### Calculated outward shift of the neighbours, defect formation energy, gap between filled and empty levels and maximum shift of a host atom, point defects in crystals that contain chlorine

The table lists outward shift of the neighbours, defect formation energy, gap between filled and empty levels and maximum shift of a host atom for 8 point defects in crystals that contain chlorine. I calculated all values with r2SCAN in VASP 6.6.1.

```
crystal    crystal structure                                      defect  mean outward shift of neighbours (Å)  defect formation energy (eV)  gap between filled and empty levels (eV)  max. shift of a host atom (Å)
CsSrCl3                 Cmcm  Cl vacancy (5-fold site), cell of 29 atoms                                -0.024                           4.9                                     0.828                          0.025
Na6BrClO2              Fm-3m                Na vacancy, cell of 39 atoms                                 0.107                           3.0                                     0.015                          0.168
AlCl3                      –         Al vacancy, sheet, cell of 31 atoms                                -0.003                           8.9                                     1.127                          0.732
Cs2ReCl6               Fm-3m                Cs vacancy, cell of 35 atoms                                 0.024                           5.0                                     0.000                          0.034
Ba2TlPCl2              P-6m2          Cl-on-P antisite, cell of 24 atoms                                 0.165                          -3.2                                     0.322                          0.660
Na2Ti3Cl8                R3m  Na vacancy (site 1 of 2), cell of 25 atoms                                 0.025                           1.5                                     0.000                          0.050
Li6BrClO2             P4/mmm         Cl-on-Br antisite, cell of 40 atoms                                -0.025                          -0.5                                     5.269                          0.033
Cs2BrCl               P4/mmm         Cl-on-Br antisite, cell of 32 atoms                                -0.044                          -0.2                                     5.424                          0.045
```

Where the gap between filled and empty levels is larger, the outward shift of the neighbours is mostly smaller. The Cl-on-P antisite in Ba2TlPCl2 and the Cs vacancy in Cs2ReCl6 go against this. The Cl-on-P antisite in Ba2TlPCl2 has the larger gap between filled and empty levels (0.322 eV against 0.000 eV), yet its outward shift of the neighbours is larger: 0.165 Å against 0.024 Å. 3 crystals contain bromine. Their gap between filled and empty levels averages 3.569 eV, against 0.455 eV for the remaining ones. Neutral defects only. Each energy is for atoms exchanged with the pure elements.